## Table of volume per atom and product of resistivity and mean free path for elemental crystals

The table below lists the calculated volume per atom and product of resistivity and mean free path of 12 elemental crystals, obtained with revPBE in SIESTA.

| crystal | volume per atom (Å³) | resistivity × mean free path (×10⁻¹⁶ Ω m²) |
|---|---|---|
| Rh (fcc) | 14.3 | 3.3 |
| Ir (fcc) | 14.6 | 3.7 |
| Nb (bcc) | 18.4 | 4.0 |
| Ta (bcc) | 18.5 | 4.3 |
| Al (fcc) | 16.4 | 5.2 |
| Mo (bcc) | 16.0 | 6.2 |
| Zn (hcp) | 14.2 | 8.8 |
| W (bcc) | 16.4 | 9.0 |
| Li (fcc) | 20.7 | 9.5 |
| Li (bcc) | 20.8 | 9.6 |
| Hf (hcp) | 22.8 | 14.0 |
| Na (bcc) | 38.4 | 14.6 |

Next, set product of resistivity and mean free path against volume per atom. On the whole, the crystals with a larger product of resistivity and mean free path are those with a larger volume per atom. Zn runs against this trend. Its product of resistivity and mean free path is larger than that of Nb (8.8 ×10⁻¹⁶ Ω m² against 4.0 ×10⁻¹⁶ Ω m²), yet its volume per atom is smaller (14.2 Å³ against 18.4 Å³). Reading down the column, Na has the largest product of resistivity and mean free path, 14.6 ×10⁻¹⁶ Ω m², and Rh the smallest, 3.3 ×10⁻¹⁶ Ω m². Usually the volumes obtained with revPBE are slightly too large, and the densities accordingly slightly too low.